Calculated volume per atom, effective electron mass and formation energy of crystals that contain magnesium

Each row of the table is one of 10 crystals that contain magnesium. The volume per atom, effective electron mass and formation energy are given for each. The calculations used PBEsol and were run in VASP.

```
crystal     structure  volume per atom (Å³)  electron mass (mₑ)  formation energy (eV/atom)
MgAlNO         Pmc2_1                 11.16                0.29                     -2.0374
MgS              P3m1                 22.53                0.25                     -1.4142
Mg3ZnSi4P8         P1                 20.32                0.32                     -0.3774
Mg5HgTeSe5       P3m1                 27.75                0.13                     -0.9677
Mg3ZnF8          Imm2                 11.09                0.54                     -3.2511
Mg4PbSe2S3       I4mm                 21.36                0.38                     -1.1512
Mg2GaAgS4       I-42m                 21.71                0.21                     -0.9720
MgCd2Te2Se         Cm                 31.69                0.10                     -0.5952
Mg4TeO7         F-43m                 13.25                0.29                     -2.0981
Mg2HfSnO6        I4/m                 11.95                0.30                     -2.4275
```

For MgCd2Te2Se the volume per atom is 31.69 Å³. No crystal in the table goes above that. For Mg3ZnF8 it is 11.09 Å³, and none goes below. The volume per atom and the effective electron mass tend to move in opposite directions in this table. A crystal with a larger volume per atom will most often have a smaller effective electron mass. A few may break the pattern.

Here is a case that breaks the rule. Mg4PbSe2S3 has a volume per atom of 21.36 Å³, MgAlNO one of 11.16 Å³. So the volume per atom is larger for Mg4PbSe2S3. Its effective electron mass is 0.38 mₑ, though, and that is larger than 0.29 mₑ for MgAlNO. MgAlNO and Mg3ZnF8 have nearly equal volume per atom, 11.16 Å³ and 11.09 Å³. Yet for MgAlNO the effective electron mass is 0.29 mₑ, and for Mg3ZnF8 it is 0.54 mₑ. The mean volume per atom is 26.93 Å³ for the 3 crystals that contain selenium. It is 16.00 Å³ for the others in the table.